**Layer spacing and density of states near the Fermi level in a set of sheets that contain sulfur**

Here are 10 sheets that contain sulfur. The columns show layer spacing and density of states near the Fermi level. These are calculated values. The method is rev-vdW-DF2, and the program is CP2K.

```
crystal                           form  layer spacing (Å)  DOS within 0.2 eV of the Fermi level (states/eV per atom)
NbSnS4                        2 layers               5.71                                                        0.4
TaS2       parallel, S over a deeper S               5.85                                                        0.5
TaSnSe2S2                     2 layers               5.94                                                        0.4
NbS2                          5 layers               6.06                                                        0.9
SnTeS                         3 layers               6.19                                                        0.4
TaSeS             parallel, Se over Ta               6.28                                                        0.8
HfTeS                         4 layers               6.32                                                        0.1
ReMoSe2S2                     2 layers               6.37                                                        0.5
TiSeS           turned 180°, S over Se               6.45                                                        0.2
ReTeS                         2 layers               6.67                                                        0.9
```

ReTeS has the largest layer spacing in the table, at 6.67 Å. NbSnS4 has the smallest, at 5.71 Å. There is no clear trend between the layer spacing and the density of states near the Fermi level. High and low values are mixed. Split the table into two groups. The 3 crystals that contain tin have a mean layer spacing of 5.95 Å. The rest average 6.29 Å.